Crystals of space group I-42d: mean nearest-neighbour distance and band gap

For 9 crystals of space group I-42d, the mean nearest-neighbour distance and band gap were calculated with PW91, using VASP 6.6.1, and are given in the following table.

| crystal | mean nearest-neighbour distance (Å) | band gap (eV) |
|---|---|---|
| GaAgTe2 | 2.71 | 0.17 |
| InAgSe2 | 2.65 | 0.00 |
| SiS2 | 2.15 | 3.28 |
| LiGaS2 | 2.34 | 2.92 |
| AgGaS2 | 2.38 | 0.92 |
| GaAgSe2 | 2.51 | 0.21 |
| SiTe2 | 2.55 | 1.03 |
| LiBO2 | 1.61 | 7.34 |
| NaGaS2 | 2.43 | 2.59 |

The band gap and the mean nearest-neighbour distance tend to move in opposite directions across the table. A counterexample is provided by GaAgTe2 and InAgSe2. The band gap is 0.17 eV for GaAgTe2 and 0.00 eV for InAgSe2, so that of GaAgTe2 is larger. The mean nearest-neighbour distance is 2.71 Å for GaAgTe2 and 2.65 Å for InAgSe2, so that of GaAgTe2 is larger. The largest mean nearest-neighbour distance in the table belongs to GaAgTe2, with 2.71 Å, and the smallest to LiBO2, with 1.61 Å.